**Longitudinal speed of sound and formation energy of crystals of three elements**

For 14 crystals of three elements, the following table gives the longitudinal speed of sound and formation energy as calculated with r2SCAN in the unnamed code.

| crystal | longitudinal speed of sound (km/s) | formation energy (eV/atom) |
|---|---|---|
| YGaO3 (P6_3cm) | 7.091 | -3.000 |
| Yb4Se3S (Pm-3m) | 3.785 | -2.304 |
| WMo2O9 (Cmmm) | 8.341 | -2.061 |
| TaAlIr2 (P4/mmm) | 5.268 | -0.901 |
| Ga2CdS4 (I-4) | 4.343 | -0.869 |
| NaAuO (Cmme) | 2.841 | -0.829 |
| InAgS2 (R-3m) | 4.161 | -0.551 |
| Cu4BrCl3 (P-43m) | 3.868 | -0.519 |
| ZrWC (P3m1) | 5.810 | -0.417 |
| GaIn2As3 (P3m1) | 4.365 | -0.387 |
| V2CrRh5 (Amm2) | 6.203 | -0.343 |
| TaAl10W (P312) | 6.831 | -0.193 |
| GeSn2Te4 (C2/m) | 3.098 | -0.131 |
| Al6CuW (P4/mmm) | 5.382 | -0.005 |

In this table, the longitudinal speed of sound and the formation energy show no clear relation to each other. Taking the 3 crystals that contain oxygen on their own, their formation energy averages -1.963 eV/atom. For the remaining crystals the mean is -0.602 eV/atom.